Effective electron mass and minimum direct gap of crystals of space group P3m1: calculated values

The following table presents the effective electron mass and minimum direct gap of 8 crystals of space group P3m1, as calculated with WC using PySCF. The calculations rest on crystal structures obtained beforehand by relaxation with PBEsol.

| crystal | electron mass (mₑ) | minimum direct gap (eV) |
|---|---|---|
| Al3Sb2As | 0.100 | 0.4 |
| Zn2TeSe | 0.081 | 0.4 |
| InAlSb2 | 0.039 | 0.5 |
| Cd2SeS | 0.074 | 0.5 |
| Zn2SeS | 0.124 | 1.3 |
| Si4SnC5 | 0.382 | 2.4 |
| SiC | 0.443 | 2.9 |
| LuScO3 | 0.961 | 3.9 |

Among the crystals in the table, 3 contain selenium. Their mean minimum direct gap is 0.7 eV, compared with 2.0 eV for the remainder. A larger effective electron mass is, for the most part, accompanied by a larger minimum direct gap. One deviation concerns Al3Sb2As and InAlSb2. The effective electron mass is larger for Al3Sb2As, at 0.100 mₑ against 0.039 mₑ, but the minimum direct gap of Al3Sb2As, 0.4 eV, is smaller than that of InAlSb2, 0.5 eV.